For 8 crystals that contain indium, the elastic constant C11, Fermi velocity and bulk modulus given here come from PBEsol calculations run in the unnamed plane-wave code.

\begin{tabular}{lrrr}
\hline
crystal & C11 (GPa) & mean Fermi velocity (×10⁵ m/s) & bulk modulus (GPa) \\
\hline
MgIn3 (Cu3Au type) & 54.8 & 12.8 & 45.59 \\
In2Au (CdI2 type) & 58.1 & 11.2 & 53.49 \\
InCu2Sn (P-6m2) & 122.1 & 10.8 & 92.39 \\
InAg2Au (P-3m1) & 118.4 & 10.4 & 103.52 \\
NaIn (Fd-3m) & 34.6 & 7.5 & 26.14 \\
SrIn2Ag (P4/mmm) & 57.8 & 7.0 & 46.80 \\
InCu2N (R-3m) & 145.1 & 5.7 & 105.08 \\
InFeCo2 (Heusler) & 238.2 & 5.5 & 185.82 \\
\hline
\end{tabular}

A higher bulk modulus generally goes with a higher elastic constant C11 across these crystals. The tendency does not hold for InAg2Au and InCu2Sn. With a higher bulk modulus (103.52 GPa against 92.39 GPa), InAg2Au still has a lower elastic constant C11 (118.4 GPa against 122.1 GPa). The bulk modulus of InFeCo2, 185.82 GPa, is the highest bulk modulus listed, while that of NaIn, 26.14 GPa, is the lowest bulk modulus.